# Films with (11-20) faces that contain oxygen: surface energy and mean nearest-neighbour distance

The table lists the surface energy and mean nearest-neighbour distance of 14 films with (11-20) faces that contain oxygen, calculated with MACE-MPA-0 in MACE.

```json
[
  {"crystal": "Ga2O3(11-20)", "crystal structure": "R-3", "film": "5.1 Å", "surface energy (J/m²)": 0.983, "mean nearest-neighbour distance (Å)": 1.8520},
  {"crystal": "CdAs2O6(11-20)", "crystal structure": "P-31m", "film": "9.8 Å", "surface energy (J/m²)": 0.884, "mean nearest-neighbour distance (Å)": 1.8636},
  {"crystal": "Ga2CO(11-20)", "crystal structure": "P3m1", "film": "6.6 Å", "surface energy (J/m²)": 0.777, "mean nearest-neighbour distance (Å)": 1.9264},
  {"crystal": "Mg3ZnO4(11-20)", "crystal structure": "P3m1", "film": "4.9 Å", "surface energy (J/m²)": 1.257, "mean nearest-neighbour distance (Å)": 1.9312},
  {"crystal": "LaCuO2(11-20)", "crystal structure": "R-3m", "film": "5.8 Å", "surface energy (J/m²)": 0.825, "mean nearest-neighbour distance (Å)": 1.9378},
  {"crystal": "SrGeTeO6(11-20)", "crystal structure": "P312", "film": "10.2 Å", "surface energy (J/m²)": 1.068, "mean nearest-neighbour distance (Å)": 1.9536},
  {"crystal": "Zn3CdO4(11-20)", "crystal structure": "P3m1", "film": "6.7 Å", "surface energy (J/m²)": 0.717, "mean nearest-neighbour distance (Å)": 1.9673},
  {"crystal": "TaNbAg2O6(11-20)", "crystal structure": "R-3", "film": "10.9 Å", "surface energy (J/m²)": 0.518, "mean nearest-neighbour distance (Å)": 1.9760},
  {"crystal": "Zn2CdO3(11-20)", "crystal structure": "P3m1", "film": "10.1 Å", "surface energy (J/m²)": 0.668, "mean nearest-neighbour distance (Å)": 1.9928},
  {"crystal": "SrTa2O6(11-20)", "crystal structure": "P-31m", "film": "10.6 Å", "surface energy (J/m²)": 0.849, "mean nearest-neighbour distance (Å)": 1.9962},
  {"crystal": "MgNiO2(11-20)", "crystal structure": "R-3m", "film": "6.0 Å", "surface energy (J/m²)": 1.921, "mean nearest-neighbour distance (Å)": 2.0247},
  {"crystal": "Ag2O(11-20)", "crystal structure": "CdI2 type", "film": "4.6 Å", "surface energy (J/m²)": 0.786, "mean nearest-neighbour distance (Å)": 2.2771},
  {"crystal": "Y2SO2(11-20)", "crystal structure": "P-3m1", "film": "5.7 Å", "surface energy (J/m²)": 1.169, "mean nearest-neighbour distance (Å)": 2.3178},
  {"crystal": "Cs2O(11-20)", "crystal structure": "R-3m", "film": "4.2 Å", "surface energy (J/m²)": 0.114, "mean nearest-neighbour distance (Å)": 2.6950}
]
```

The mean nearest-neighbour distance ranges from 1.8520 Å for Ga2O3(11-20) to 2.6950 Å for Cs2O(11-20). The mean nearest-neighbour distance and the surface energy of these crystals do not appear to be related in any systematic way. SrTa2O6(11-20) and MgNiO2(11-20) have nearly the same mean nearest-neighbour distance (1.9962 Å and 2.0247 Å) but clearly different values of surface energy (0.849 J/m² and 1.921 J/m²).